Density and mean nearest-neighbour distance of crystals that contain lithium from calculation

For this numerical experiment the density and mean nearest-neighbour distance of 13 crystals that contain lithium were calculated with MACE-MPA-0, using MACE, and the results are collected in the following table. No calculation was needed for the mean atomic mass, which is obtained directly from the chemical formula.

```
crystal             mean atomic mass (u)  density (g/cm³)  mean nearest-neighbour distance (Å)
NaLiAl2O4 (Pc)                        18            2.588                               1.8696
Li2MnF6 (P-31c)                       20            3.043                               1.9034
Li9Sb2As (Immm)                       32            3.176                               2.7014
Li2ICl (R-3m)                         44            3.250                               2.7748
Li2TeO4 (Cmcm)                        29            3.970                               1.8938
LiMgGa2 (P2/m)                        43            4.045                               2.8307
Li2Zn2AsP (P-4m2)                     42            4.122                               2.5226
Li6HgO4 (P4_2/nmc)                    28            4.419                               1.9802
KLi3PbO4 (P-1)                        37            4.729                               2.0724
LiSbSe2 (I4_1/amd)                    72            5.108                               2.8453
Li2Hf2O5 (P4/mmm)                     50            6.082                               2.1510
LiSn2BiO6 (R3)                        55            7.034                               2.1141
LiRu2W (Heusler)                      98           11.826                               2.6167
```

The density spans a range from 2.588 g/cm³ for NaLiAl2O4 up to 11.826 g/cm³ for LiRu2W. On the whole, the density is higher where the mean atomic mass is higher, even if not every pair of crystals follows this pattern. One pair that departs from this trend is Li2ICl and Li6HgO4. Although the mean atomic mass of Li2ICl is higher (44 u compared with 28 u), its density of 3.250 g/cm³ is lower than the 4.419 g/cm³ found for Li6HgO4. Even with its heavier atoms, Li2ICl ends up less dense than Li6HgO4. The volume per atom of Li2ICl is 22.508 Å³, compared with 10.460 Å³ for Li6HgO4, and as density equals mean atomic mass divided by volume per atom, this explains the difference. A second departure from this tendency appears for LiMgGa2 and KLi3PbO4: although LiMgGa2 has the higher mean atomic mass (43 u against 37 u), its density of 4.045 g/cm³ is lower than the 4.729 g/cm³ found for KLi3PbO4. The lower density of LiMgGa2 compared with KLi3PbO4 comes despite its heavier atoms. It follows from the volume per atom, which is 17.517 Å³ for LiMgGa2 and only 12.920 Å³ for KLi3PbO4, and since density is mass over volume per atom, this is the whole explanation.